This table collects band gap, surface energy and electron affinity for 11 films with (001) faces, each calculated with PBEsol in Quantum ESPRESSO.

```
crystal         crystal structure    film  band gap (eV)  surface energy (J/m²)  electron affinity (eV)
NaClO4(001)                  Cmcm  14.2 Å          5.557                   0.11                     2.1
PbS(001)                rock salt   8.8 Å          0.879                   0.31                     3.6
Li2PtF6(001)             P4_2/mnm   9.2 Å          2.389                   0.33                     4.5
WPbO4(001)                 I4_1/a   9.0 Å          3.074                   0.33                     3.9
SrCaSi(001)                  Pnma  18.0 Å          0.306                   0.71                     2.2
La2CdSnO6(001)             P2_1/c  12.0 Å          1.683                   0.88                     3.6
ZrS2(001)                  P2_1/c   9.3 Å          1.025                   0.92                     4.3
Al4GeO8(001)                 C2/m   7.6 Å          1.871                   1.49                     4.8
YCrO3(001)                   Pnma  10.4 Å          0.396                   1.65                     3.4
ZrO2(001)                P4_2/mnm   9.7 Å          3.844                   1.66                     2.2
Sc2InN3(001)                 Immm  14.4 Å          0.310                   2.77                     3.4
```

Of all entries, Al4GeO8(001) has the largest electron affinity (4.8 eV) and NaClO4(001) the smallest (2.1 eV). In this table, electron affinity and band gap show no clear relation.